## The band gap, volume per atom and density of crystals that contain oxygen

This table gathers the band gap, volume per atom and density of 13 crystals that contain oxygen, all computed at the PBEsol level with VASP 6.6.1.

| crystal | structure | band gap (eV) | volume per atom (Å³) | density (g/cm³) |
|---|---|---|---|---|
| YbO | zinc blende | 0.2 | 16.96 | 9.26 |
| CdO | rock salt | 0.0 | 13.02 | 8.19 |
| AlO2 | Pnma | 0.0 | 10.62 | 3.07 |
| AlO2 | Cmcm | 0.0 | 8.58 | 3.81 |
| SnO2 | C2/m | 2.0 | 14.07 | 5.93 |
| SnO2 | R-3m | 1.4 | 12.95 | 6.44 |
| Ga2O | P-3m1 | 0.0 | 14.94 | 5.76 |
| MnO | zinc blende | 0.0 | 13.11 | 4.49 |
| HfO2 | P4_2/nmc | 4.6 | 10.78 | 10.81 |
| SnO2 | Cm | 1.4 | 13.74 | 6.07 |
| HfSiO4 | I4_1/amd | 5.3 | 10.68 | 7.01 |
| Ta3Au2AsO13 | P-6 | 0.0 | 12.50 | 8.53 |
| Si2N2O | Cmc2_1 | 4.9 | 12.00 | 2.77 |

No consistent connection between volume per atom and density can be read from these values. Density follows from two quantities: the mean atomic mass and the volume per atom. Dividing the first, in u, by the second, in Å³, and multiplying by 1.6605 yields the density in g/cm³. The density ranges from 2.77 g/cm³ for Si2N2O to 10.81 g/cm³ for HfO2. CdO and MnO have nearly the same volume per atom, 13.02 Å³ and 13.11 Å³, but clearly different densities: 8.19 g/cm³ and 4.49 g/cm³.